## Crystals of three elements, calculated band gap, effective electron mass and effective hole mass

In the table below, 8 crystals of three elements are listed together with their band gap, effective electron mass and effective hole mass, which were calculated with LDA (VWN) using FLEUR. The crystal structures had been relaxed with PBEsol before these calculations. Unlike the other columns, the mean atomic mass was not calculated but derived from the formula.

```
crystal     structure  band gap (eV)  electron mass (mₑ)  mean atomic mass (u)  hole mass (mₑ)
HfNiGe   half-Heusler            0.6               0.611                103.27           0.538
ZnBeS2          P-4m2            2.9               0.403                 34.63           0.424
LiInC        P6_3/mmc            0.4               0.058                 44.59           0.110
GaInN2           P3m1            0.4               0.060                 53.14           0.166
HfSi5N8         F-43m            3.2               0.496                 30.78           1.391
ScAl2N3          P3m1            2.8               1.106                 23.49           1.724
SrIF           P4/nmm            4.1               0.288                 77.84           0.824
ScInN2            R3m            1.3               0.205                 46.95           0.929
```

In this set, the effective hole mass is largest for ScAl2N3 and smallest for LiInC, with values of 1.724 mₑ and 0.110 mₑ. Crystals with a larger effective electron mass mostly have a larger effective hole mass as well. An exception is found in HfNiGe and ScInN2: HfNiGe has the larger effective electron mass of the two (0.611 mₑ against 0.205 mₑ), yet its effective hole mass is smaller than that of ScInN2 (0.538 mₑ against 0.929 mₑ). The mean effective hole mass is 0.402 mₑ among the 3 crystals that contain indium and 0.980 mₑ among those that do not.